### Calculated density and lattice parameter a for crystals of space group P2/m that contain oxygen

This table contains calculated values of density and lattice parameter a for 9 crystals of space group P2/m that contain oxygen. The calculations used PET-OMAD-S and were carried out in UPET 0.3.1. The mean atomic mass is not a calculated result. It follows directly from the chemical formula.

| crystal | density (g/cm³) | a (Å) | mean atomic mass (u) |
|---|---|---|---|
| TiSi3O8 | 4.3 | 4.2917 | 22 |
| ZrTi3O8 | 4.6 | 4.6473 | 30 |
| SiGe3O8 | 5.7 | 4.3647 | 31 |
| HfSi3O8 | 6.0 | 4.3268 | 33 |
| NbVMo2O8 | 6.0 | 4.8154 | 39 |
| Ca4SnPbO8 | 5.5 | 5.7772 | 44 |
| ZrHfNb2O8 | 7.8 | 6.1155 | 49 |
| GaIn3Cu4O8 | 6.4 | 5.5826 | 50 |
| TaNbO5 | 4.8 | 5.7633 | 51 |

- Crystals with a larger lattice parameter a mostly have a higher mean atomic mass as well.
- ZrTi3O8 and HfSi3O8 deviate from this tendency. ZrTi3O8 has the larger lattice parameter a of the two (4.6473 Å against 4.3268 Å), yet its mean atomic mass is lower than that of HfSi3O8 (30 u against 33 u).
- Another exception occurs for Ca4SnPbO8 relative to GaIn3Cu4O8. Lattice parameter a: 5.7772 Å for Ca4SnPbO8, 5.5826 Å for GaIn3Cu4O8, so the lattice parameter a of Ca4SnPbO8 is larger. Mean atomic mass: 44 u for Ca4SnPbO8, 50 u for GaIn3Cu4O8, so the mean atomic mass of Ca4SnPbO8 is lower.